Data for crystals of space group P4/mmm: calculated Fermi velocity and density of states near the Fermi level

We calculated the Fermi velocity and density of states near the Fermi level of 9 crystals of space group P4/mmm with rSCAN. The calculations were run in GPAW 26.7.0, and the results are collected in the table below. The crystal structures were relaxed beforehand with PBEsol, a different method from the one used for the values here. The mean atomic mass listed here follows from the formula alone and is not an output of the calculations.

| crystal | mean atomic mass (u) | mean Fermi velocity (×10⁵ m/s) | DOS within 0.2 eV of the Fermi level (states/eV per atom) |
|---|---|---|---|
| MnFe2Co | 56.39 | 2.7 | 0.49 |
| ZrZn2Al | 62.24 | 6.6 | 0.30 |
| AlBiN2 | 65.99 | 7.8 | 0.17 |
| ZrZn2Ga | 72.93 | 6.8 | 0.29 |
| ZrZn2In | 84.20 | 6.5 | 0.32 |
| SrMg2Pb | 85.86 | 6.8 | 0.49 |
| ZnAg | 86.62 | 15.0 | 0.23 |
| AgRu | 104.47 | 3.9 | 1.29 |
| FeNiPt2 | 126.17 | 4.6 | 0.55 |

The Fermi velocity ranges from 2.7 ×10⁵ m/s for MnFe2Co to 15.0 ×10⁵ m/s for ZnAg. The density of states near the Fermi level and the Fermi velocity tend to run in opposite directions here. Where the density of states near the Fermi level is higher, the Fermi velocity is mostly lower.

SrMg2Pb and ZrZn2Al show an exception. The density of states near the Fermi level is higher for SrMg2Pb (0.49 states/eV per atom, against 0.30 states/eV per atom for ZrZn2Al), yet the Fermi velocity of SrMg2Pb is higher: 6.8 ×10⁵ m/s against 6.6 ×10⁵ m/s. Consider ZrZn2Al 6.6 ×10⁵ m/s, ZrZn2Ga 6.8 ×10⁵ m/s, ZrZn2In 6.5 ×10⁵ m/s. One element moves down its group while the rest stay the same, yet the Fermi velocity goes up at some steps and down at others.